Below you'll find the mean nearest-neighbour distance and density of 9 crystals that contain tantalum. Everything was calculated in VASP 6.6.1 at the r2SCAN level. The mean atomic mass follows directly from the chemical formula, so no calculation was needed for it.

| crystal | structure | mean nearest-neighbour distance (Å) | mean atomic mass (u) | density (g/cm³) |
|---|---|---|---|---|
| TaWN2 | P3m1 | 1.97 | 98.2 | 13.09 |
| LuTaO4 | P-4m2 | 2.06 | 70.0 | 10.56 |
| TaVN2 | Amm2 | 2.11 | 65.0 | 11.03 |
| TiTaSiGe | Pmm2 | 2.61 | 82.4 | 8.68 |
| Ti4Ta2CN | P-3m1 | 2.32 | 72.4 | 8.54 |
| Ta3Nb3CN5 | P4mm | 2.21 | 75.3 | 11.42 |
| TaWSi | Ima2 | 2.56 | 131.0 | 14.27 |
| Ta5NbC6 | C2/m | 2.22 | 89.1 | 13.26 |
| TaAlS4 | I4_1md | 2.36 | 56.0 | 4.69 |

- Roughly speaking, crystals with a higher density tend to have a higher mean atomic mass too.
- One exception is TaVN2 against TiTaSiGe: TaVN2 has the higher density (11.03 g/cm³ versus 8.68 g/cm³), but its mean atomic mass is lower, 65.0 u versus 82.4 u.
- Why is TiTaSiGe less dense than TaVN2 when its atoms are heavier? Each atom in TiTaSiGe occupies 15.8 Å³, compared with 9.8 Å³ in TaVN2, and that extra room outweighs the extra mass.
- The highest density in the table belongs to TaWSi, at 14.27 g/cm³, and the lowest to TaAlS4, at 4.69 g/cm³.